# Effective hole mass and minimum direct gap across crystals that contain gallium

Below are 8 crystals that contain gallium. The effective hole mass and minimum direct gap in the table come from vdW-DF-cx calculations run in SIESTA 5.4.2. The crystal structures were relaxed with PBEsol beforehand, and these calculations use those geometries. The mean atomic mass is given by the composition, so it does not come out of the calculations.

```
crystal	structure	hole mass (mₑ)	minimum direct gap (eV)	mean atomic mass (u)
AlGa2In3P6	P31m	0.243	1.08	58.1
Ga2CoO4	spinel	3.132	0.74	37.5
AlGa2In3N6	P31m	0.274	0.66	49.6
Al4GaIn7N12	P3m1	0.242	0.60	47.9
Ga2O3	R-3c	1.374	2.93	37.5
YSc2GaN4	C2/m	0.263	0.42	38.1
GaAlSb2	I-42d	0.109	0.78	85.1
Al3GaS6	R-3	0.702	1.34	34.3
```

GaAlSb2 sits at the low end with an effective hole mass of 0.109 mₑ, and Ga2CoO4 at the high end with 3.132 mₑ. There is a tendency for the mean atomic mass to be lower where the effective hole mass is larger. Ga2CoO4 has a larger effective hole mass than Al3GaS6 (3.132 mₑ vs. 0.702 mₑ), yet the mean atomic mass of Ga2CoO4 is higher: 37.5 u vs. 34.3 u. For the 5 crystals that contain aluminium, the mean effective hole mass comes to 0.314 mₑ, compared with 1.590 mₑ for all other entries.